This table contains 7 crystals that contain copper. Their densities of states near the Fermi level were not taken from experiment but calculated with LDA in FLEUR. The geometries are those obtained from an earlier relaxation with r2SCAN. The mean atomic mass listed in the table follows from the formula of each crystal rather than from the computed results.

```
crystal,DOS within 0.2 eV of the Fermi level (states/eV per atom),mean atomic mass (u)
MgCuO2 (P-6m2),0.455,29.96
SrCu2O3 (Cmmm),0.310,43.78
Sr2CuO3 (Immm),0.120,47.80
Cu3AsS4 (P-43m),0.318,49.23
V7Cu (Im-3m),1.293,52.52
CaCu5 (P6/mmm),0.431,59.63
CuAu3Sn4 (P2/m),0.342,141.16
```

Of all entries, V7Cu has the highest density of states near the Fermi level, at 1.293 states/eV per atom, and Sr2CuO3 the lowest, at 0.120 states/eV per atom. The mean atomic mass and the density of states near the Fermi level appear to be unrelated for the crystals listed here.